The following table reports calculated refractive index and maximum zone-centre phonon frequency without LO shift for 7 crystals of space group R32, obtained with PBE in Quantum ESPRESSO. The mean atomic mass is determined by the composition and is therefore not an outcome of the calculations.

```
crystal  mean atomic mass (u)  long-wavelength refractive index  max. phonon at Γ, no LO shift (cm⁻¹)
NaNO3                      17                             1.480                                1320.6
SiO2                       20                             1.451                                1123.0
GeO2                       35                             1.581                                 934.7
SnO2                       50                             1.638                                 814.8
Al5InN6                    28                             2.286                                 789.7
ScAl5N6                    22                             2.298                                 737.0
GaInO3                     47                             2.211                                 600.2
```

For the majority of entries, a crystal whose maximum zone-centre phonon frequency without LO shift is higher than that of another has a lower refractive index. For NaNO3 and SiO2 the trend is reversed: NaNO3 has the higher maximum zone-centre phonon frequency without LO shift of the two (1320.6 cm⁻¹ against 1123.0 cm⁻¹), while its refractive index is higher (1.480 against 1.451). Along the series SiO2 1.451, GeO2 1.581, SnO2 1.638, in which a single element is replaced by the next member down its group, the refractive index increases at every step. Among the crystals considered, ScAl5N6 has the highest refractive index (2.298), whereas SiO2 has the lowest refractive index (1.451).